**Table of volume per atom, lattice parameter c and shear modulus: crystals of space group I-4**

Calculated with PBEsol in ABINIT 10.8.3, the volume per atom, lattice parameter c and shear modulus of 6 crystals of space group I-4 are listed here.

```
crystal,volume per atom (Å³),c (Å),shear modulus (GPa)
ZnAl2Se4,23.6,10.838,25.7
AlGaHgS4,22.2,10.176,23.5
AlGaCdS4,22.2,10.137,22.5
HgAl2Se4,25.3,10.780,20.3
Al2CdSe4,25.3,10.741,20.2
CaIn2Te4,34.7,9.163,5.7
```

Crystals with a larger volume per atom mostly have a lower shear modulus. ZnAl2Se4 and AlGaCdS4 go against this tendency. The volume per atom of ZnAl2Se4 is 23.6 Å³ and that of AlGaCdS4 is 22.2 Å³, but the shear modulus of ZnAl2Se4, 25.7 GPa, is higher than that of AlGaCdS4, 22.5 GPa. The shear modulus is highest for ZnAl2Se4 and lowest for CaIn2Te4.